### Calculated density and volume per atom of crystals of space group P3m1

This table summarises the density and volume per atom of 13 crystals of space group P3m1. The values are not measured but were calculated with PET-OMAD-S in UPET. It should be kept in mind that the mean atomic mass is determined by the formula, not by the calculations.

| crystal | mean atomic mass (u) | density (g/cm³) | volume per atom (Å³) |
|---|---|---|---|
| Ga2SbAs3 | 81 | 5.193 | 25.9 |
| Cd2PbSe3 | 111 | 5.930 | 31.2 |
| ZnCd2SeS2 | 72 | 5.021 | 23.9 |
| Zr3AlMo2N6 | 48 | 7.466 | 10.7 |
| Zn3BeSeS3 | 48 | 4.231 | 18.7 |
| InAg | 111 | 9.062 | 20.4 |
| ZrTiN2 | 42 | 6.583 | 10.5 |
| NiRu2SiGe2 | 72 | 9.371 | 12.8 |
| ZrSi3Ge4 | 58 | 4.218 | 22.9 |
| MgZnCdO3 | 42 | 5.257 | 13.2 |
| GaAl3N4 | 26 | 4.010 | 10.7 |
| BeCdSeS | 58 | 4.681 | 20.6 |
| ZnCdSeS | 72 | 5.109 | 23.5 |

- Within this set, the largest volume per atom belongs to Cd2PbSe3 (31.2 Å³), while the smallest volume per atom is found for ZrTiN2 (10.5 Å³).
- As a rule, though with some exceptions, the crystals with a larger volume per atom are also those with a higher mean atomic mass.
- ZnCd2SeS2 departs from this tendency. Its volume per atom is larger than that of InAg (23.9 Å³ against 20.4 Å³), yet its mean atomic mass is lower (72 u against 111 u).
- With a volume per atom of 20.4 Å³, InAg closely matches BeCdSeS (20.6 Å³), but the mean atomic mass of InAg, 111 u, is clearly distinct from the 58 u of BeCdSeS.
- The 3 crystals that contain nitrogen have a mean volume per atom of 10.6 Å³, compared with 21.3 Å³ for the remainder.